# Overview of substitution energy, change in volume per atom and gap between filled and empty levels in zirconium-doped crystals that contain oxygen

This table collects calculated substitution energy, change in volume per atom and gap between filled and empty levels for 11 zirconium-doped crystals that contain oxygen. The calculations used PBEsol and were carried out in VASP.

| crystal | crystal structure | defect | substitution energy (eV) | change in volume (%) | gap between filled and empty levels (eV) |
|---|---|---|---|---|---|
| NaScO2 | I4_1/amd | Zr-doped, cell of 32 atoms | 1.53 | 0.81 | 0.00 |
| LaAl2BiO6 | R32 | Zr-doped, cell of 40 atoms | -3.19 | -0.69 | 0.00 |
| In2O3 | R-3c | Zr-doped, cell of 30 atoms | -4.29 | 1.16 | 0.00 |
| Ba2TaBiO6 | R-3 | Zr-doped, cell of 40 atoms | 0.52 | 0.12 | 0.00 |
| Al3InO6 | R3 | Zr-doped, cell of 40 atoms | 1.63 | 3.85 | 0.00 |
| KLiNb2O6 | C2 | Zr-doped, cell of 30 atoms | 0.83 | 3.45 | 0.76 |
| BaSrTi2O6 | Amm2 | Zr-doped, cell of 30 atoms | -0.49 | 2.84 | 2.12 |
| SnSiO4 | Cmmm | Zr-doped, +2% biaxial strain in the (001) plane, cell of 24 atoms | -4.80 | 0.12 | 2.16 |
| Ba2HfTiO6 | Fm-3m | Zr-doped, cell of 40 atoms | 0.43 | 0.32 | 2.36 |
| HfTiO4 | C2/m | Zr-doped, cell of 36 atoms | 0.47 | 0.32 | 2.71 |
| HfO2 | P2_1/c | Zr-doped, cell of 24 atoms | 0.37 | 0.40 | 3.87 |

A mean gap between filled and empty levels of 2.98 eV is found for the 3 crystals that contain hafnium. The other crystals average 0.63 eV. Sorting by substitution energy does not produce any recognizable order in the gap between filled and empty levels.

For the energies below, the defects are neutral and the pure elements serve as the source and sink of atoms.